Calculated substitution energy, change in volume per atom and distance to the site's neighbours for point defects in crystals that contain nitrogen

Below are substitution energy, change in volume per atom and distance to the site's neighbours for 11 point defects in crystals that contain nitrogen. They come from calculations with MACE-MPA-0, carried out in MACE 0.3.16.

| crystal | crystal structure | defect | substitution energy (eV) | change in volume (%) | mean distance to neighbours (Å) |
|---|---|---|---|---|---|
| BaSrBrN | R3m | O-doped, cell of 28 atoms | −3.6 | −0.73 | 2.75 |
| InN | rock salt | O-doped, cell of 32 atoms | −3.3 | 0.99 | 2.41 |
| Ti2InN3 | P-3m1 | O-doped, cell of 24 atoms | −2.4 | 0.41 | 2.30 |
| Ti8CN3 | Cmmm | O-doped, cell of 24 atoms | −1.6 | 0.23 | 2.10 |
| Zr4HfN5 | Immm | O-doped, cell of 30 atoms | −1.5 | 0.27 | 2.38 |
| GaIn5N6 | P31m | Zn-doped, cell of 36 atoms | 0.2 | −0.86 | 2.13 |
| Sn3N4 | Fd-3m | Sb-doped, cell of 28 atoms | 1.6 | 1.26 | 2.06 |
| GaInN2 | P3m1 | Si-doped, +0.75% biaxial strain in the (0001) plane, cell of 36 atoms | 3.7 | 2.24 | 2.35 |
| Y4HfN5 | I4/m | B-doped, cell of 30 atoms | 4.0 | 1.64 | 2.45 |
| ZrTi2N3 | P-3m1 | Bi-doped, cell of 24 atoms | 7.5 | 3.62 | 2.42 |
| BN | zinc blende | Hg-doped, cell of 54 atoms | 11.8 | 4.08 | 1.92 |

The highest substitution energy in the table belongs to Hg-doped BN (11.8 eV), the lowest to O-doped BaSrBrN (−3.6 eV). There is a tendency for substitution energy and change in volume per atom to go up together, with some exceptions. Compare Zn-doped GaIn5N6 and O-doped InN: substitution energy 0.2 eV and −3.3 eV, change in volume per atom −0.86 % and 0.99 %. Here the crystal with the higher substitution energy has the smaller change in volume per atom, against the trend. The energies listed are for neutral defects, where atoms are exchanged with the pure elements.